Films that contain fluorine: ionisation energy and minimum direct gap

Each of the 11 films that contain fluorine in the table was calculated with PBE0@PBE using GPAW, and the columns give their ionisation energy and minimum direct gap. Before these calculations, the structures were relaxed with a different method, PBEsol.

```
crystal,crystal structure,film,ionisation energy (eV),minimum direct gap (eV)
YF3(10-10),P-3m1,6.8 Å,11.13,10.3
NaPF6(001),Fm-3m,3.9 Å,11.41,10.2
SrF2(111),fluorite,10.0 Å,9.91,9.2
CaLiAlF6(11-20),P312,7.5 Å,10.68,9.2
BaCaF4(11-20),R-3m,4.1 Å,9.04,8.5
BaZnF4(110),Cmc2_1,12.1 Å,8.54,7.8
RbSO2F(001),P2_1/m,6.8 Å,7.77,6.9
Ca2PbF6(10-10),P-3m1,10.3 Å,8.12,6.9
SnF2(001),P4_12_12,10.2 Å,6.60,4.6
BaLiTeF(100),P4/nmm,8.9 Å,4.78,3.4
Al4N3F3(100),C2,4.1 Å,5.66,2.6
```

Of the crystals listed, NaPF6(001) has the highest ionisation energy, 11.41 eV, and BaLiTeF(100) the lowest, 4.78 eV. The minimum direct gap and the ionisation energy go roughly hand in hand: a larger minimum direct gap usually comes with a higher ionisation energy. The trend does not hold for YF3(10-10) and NaPF6(001). With 10.3 eV, YF3(10-10) has the larger minimum direct gap (against 10.2 eV for NaPF6(001)), but its ionisation energy is lower: 11.13 eV against 11.41 eV.